## Notes on minimum direct gaps of crystals that contain oxygen

I used VASP with r2SCAN to calculate the minimum direct gaps of the 10 crystals that contain oxygen in this table. The mean atomic mass column comes straight from the formula, not from the calculations.

| crystal | structure | minimum direct gap (eV) | mean atomic mass (u) |
|---|---|---|---|
| Zr2TiPb3O9 | Pm | 3.166 | 66 |
| CdSn2O3 | C2/m | 1.973 | 66 |
| HfSnO4 | P2_12_12 | 3.824 | 60 |
| LuScTa2O8 | P2 | 4.694 | 59 |
| BaSrSnO4 | Cmc2_1 | 3.487 | 58 |
| NaLaO2 | R-3m | 4.908 | 48 |
| Zr2HfTiO8 | I-42m | 4.003 | 45 |
| Nb2SnO6 | P-3m1 | 1.462 | 45 |
| ScInSiGeO7 | P1 | 3.987 | 34 |
| Ti3SnO8 | Immm | 2.224 | 33 |

NaLaO2 has the largest minimum direct gap in the table, 4.908 eV, and Nb2SnO6 has the smallest minimum direct gap, 1.462 eV. Set side by side, the mean atomic masses and minimum direct gaps of these crystals show no clear pattern. Among the entries, 5 crystals contain tin. Their mean minimum direct gap is 2.594 eV, while the others average 4.152 eV.